# On the longitudinal speed of sound, shear modulus and density of crystals that contain tantalum

Calculations with MACE-MPA-0 in MACE 0.3.16 provide the longitudinal speed of sound, shear modulus and density of 9 crystals that contain tantalum, which are set out in the table below. The mean atomic mass listed in the table is not a result of the calculations but follows directly from the chemical formula.

```
crystal              mean atomic mass (u)  longitudinal speed of sound (km/s)  shear modulus (GPa)  density (g/cm³)
Ta2NbW3 (Cmm2)                        168                               4.835                   85           16.236
Ta3Mo5 (Im-3m)                        128                               5.648                   92           12.800
Ta4Co7Cu (C2/m)                       100                               5.061                   76           12.961
TaNbCo4 (F-43m)                        85                               5.574                   77           11.050
TaNbCN (P-6)                           75                               5.963                   77           10.534
LiTa2AgO6 (R3)                         57                               4.992                   65            7.982
Ti2TaSi6 (C222)                        49                               8.001                  132            5.798
ScTaO4 (P2_1)                          48                               6.766                   93            7.166
Na2Li2Ta3NbO12 (R3)                    44                               5.443                   63            6.263
```

On the whole, crystals with a higher shear modulus also tend to have a higher longitudinal speed of sound, although the tendency is not without exceptions. Ta2NbW3 runs against this tendency: its shear modulus of 85 GPa is higher than that of Na2Li2Ta3NbO12 (63 GPa), yet its longitudinal speed of sound, 4.835 km/s, is lower than the 5.443 km/s found for Na2Li2Ta3NbO12.

Whether all of these crystals can be prepared is not something these calculations reveal, and several of them exist so far only on paper.